## Crystals of space group P6_3mc: formation energy and density

Using PET-OMAD-S as implemented in UPET, the formation energy and density were calculated for 15 crystals of space group P6_3mc. The results are shown below. The mean atomic mass is taken from the formula, not computed in the calculations.

```
crystal   mean atomic mass (u)  formation energy (eV/atom)  density (g/cm³)
VGaC2                     36.2                       0.407              5.1
AlGa2N3                   34.7                      -0.901              5.2
LiGaGe                    49.8                      -0.294              4.9
LuAuSn                   163.5                      -0.774             12.3
YAuGe                    119.5                      -0.909              9.8
AlGa2Sb3                  88.6                      -0.118              5.1
ScCdGe                    76.7                      -0.383              6.6
YAuSn                    134.9                      -0.901              9.8
VSiC2                     25.8                       0.076              3.9
ScAuGe                   104.9                      -0.800              9.6
SiGe3                     61.5                       0.010              4.7
KSnSb                     93.2                      -0.345              4.4
LaAuGe                   136.2                      -0.932              9.8
NaSnAs                    72.2                      -0.315              4.5
MoN                       55.0                      -0.632              9.3
```

Of the crystals in the table, VGaC2 has the highest formation energy, 0.407 eV/atom, and LaAuGe the lowest, -0.932 eV/atom. Crystals with a higher formation energy mostly have a lower density. Check VGaC2 and KSnSb for yourself. VGaC2 has the higher formation energy (0.407 eV/atom, against -0.345 eV/atom for KSnSb), yet its density (5.1 g/cm³) is higher than that of KSnSb (4.4 g/cm³). An almost equal formation energy does not guarantee a similar density. AlGa2N3 and YAuGe have formation energies of -0.901 eV/atom and -0.909 eV/atom, yet densities of 5.2 g/cm³ and 9.8 g/cm³. Of the crystals in the table, 5 contain gold. Their mean formation energy is -0.863 eV/atom, compared with -0.249 eV/atom for all the others. When one element is replaced by the one below it in the periodic table, the formation energy goes down each time (ScAuGe -0.800 eV/atom, YAuGe -0.909 eV/atom, LaAuGe -0.932 eV/atom).